Calculated values of lattice parameter c, lattice parameter b and density for crystals of space group P2/m that contain silicon

For 6 crystals of space group P2/m that contain silicon, the lattice parameter c, lattice parameter b and density were calculated with LDA, using the unnamed plane-wave code. The results are collected in the following table. Unlike the other columns, the mean atomic mass was not calculated but taken from the chemical formula. It is common for LDA to underestimate volumes slightly, so the densities obtained were expected to be slightly high.

| crystal | c (Å) | mean atomic mass (u) | b (Å) | density (g/cm³) |
|---|---|---|---|---|
| CoIr2RuSi8 | 6.8993 | 64.1 | 3.829 | 7.50 |
| CoPt2RuSi8 | 6.9355 | 64.6 | 3.892 | 7.41 |
| Co2PdIrSi8 | 6.8422 | 53.4 | 3.822 | 6.50 |
| CoPd2RuSi8 | 6.8975 | 49.8 | 3.887 | 5.76 |
| CoNi2RuSi8 | 6.6388 | 41.8 | 3.772 | 5.35 |
| Si3Ge | 6.6711 | 39.2 | 3.857 | 3.22 |

As a tendency, the lattice parameter b increased along with the lattice parameter c across the table. One exception was CoIr2RuSi8: its lattice parameter c was larger than that of CoPd2RuSi8 (6.8993 Å against 6.8975 Å), yet its lattice parameter b, 3.829 Å, was smaller than the 3.887 Å of CoPd2RuSi8. The series CoNi2RuSi8 3.772 Å, CoPd2RuSi8 3.887 Å, CoPt2RuSi8 3.892 Å showed a steady rise of the lattice parameter b as one element was replaced by the next one down its group.